In this section I turn to 15 crystals that contain lutetium. Their volume per atom and minimum direct gap, as listed below, come from calculations with LDA that I carried out in GPAW 26.7.0.

| crystal | structure | volume per atom (Å³) | minimum direct gap (eV) |
|---|---|---|---|
| RbLuSe2 | R-3m | 27.3 | 2.5 |
| RbLuS2 | R-3m | 24.3 | 2.7 |
| LuTlS2 | R-3m | 23.1 | 2.2 |
| NaLuS2 | R-3m | 20.3 | 2.9 |
| LuBS3 | R-3c | 19.8 | 2.2 |
| RbLuO2 | R-3m | 17.6 | 0.4 |
| LuAgO2 | R-3m | 14.8 | 2.8 |
| LuTaO4 | I-4m2 | 13.8 | 2.9 |
| LuNbO4 | I4_1/amd | 13.4 | 4.1 |
| LuAsO4 | I4_1/amd | 12.3 | 3.8 |
| LuVO4 | I4_1/amd | 12.2 | 2.9 |
| LuOF | R-3m | 11.8 | 5.2 |
| LuScO3 | P3m1 | 11.3 | 3.9 |
| LuYMgO4 | I4mm | 11.2 | 3.2 |
| LuYAl2O6 | I-42m | 9.6 | 3.7 |

The minimum direct gap ranges from 0.4 eV for RbLuO2 to 5.2 eV for LuOF. A larger volume per atom goes, in most cases, with a smaller minimum direct gap. A counterexample: RbLuS2 (volume per atom 24.3 Å³, minimum direct gap 2.7 eV) and RbLuO2 (volume per atom 17.6 Å³, minimum direct gap 0.4 eV). The volume per atom of RbLuS2 is larger, yet its minimum direct gap is larger. Stepping down the group in RbLuO2 0.4 eV, RbLuS2 2.7 eV, RbLuSe2 2.5 eV does not change the minimum direct gap in a uniform direction.